### Calculated band gap, ionisation energy and electron affinity of films with (010) faces

This table summarises the band gap, ionisation energy and electron affinity of 10 films with (010) faces. The values are not measured but were calculated with LDA in GPAW. The crystal structures had been relaxed beforehand with r2SCAN.

\begin{tabular}{lrrrrr}
\hline
crystal & crystal structure & film & band gap (eV) & ionisation energy (eV) & electron affinity (eV) \\
\hline
AlIn2As3(010) & Imm2 & 6.3 Å & 0.47 & 5.2 & 4.7 \\
PbSO3(010) & P2\_1/m & 8.1 Å & 2.26 & 5.9 & 3.6 \\
Li3AlGa2Se3S3(010) & Cm & 11.0 Å & 2.02 & 5.9 & 3.9 \\
SiGe(010) & Cm & 3.9 Å, H-capped & 2.06 & 5.0 & 2.9 \\
GaIn2SbAs2(010) & Imm2 & 12.9 Å & 0.47 & 4.7 & 4.2 \\
Na3BiO4(010) & P2/c & 13.4 Å & 1.04 & 5.1 & 4.0 \\
AlGa4As5(010) & Cm & 4.0 Å & 1.69 & 5.4 & 3.7 \\
PbCl2(010) & Pnma & 4.5 Å & 3.08 & 7.4 & 4.3 \\
AlGaInP3(010) & Cm & 7.9 Å & 1.32 & 5.7 & 4.3 \\
Ga4InP5(010) & Cm & 7.8 Å & 1.20 & 5.5 & 4.3 \\
\hline
\end{tabular}

The mean band gap is 0.86 eV among the 4 crystals that contain indium and 2.02 eV among those that do not. Crystals with a higher ionisation energy tend, on the whole, to have a larger band gap as well. One departure concerns Ga4InP5(010) and SiGe(010). With an ionisation energy of 5.5 eV, Ga4InP5(010) exceeds SiGe(010) (5.0 eV), while its band gap, at 1.20 eV, is smaller than that of SiGe(010), at 2.06 eV.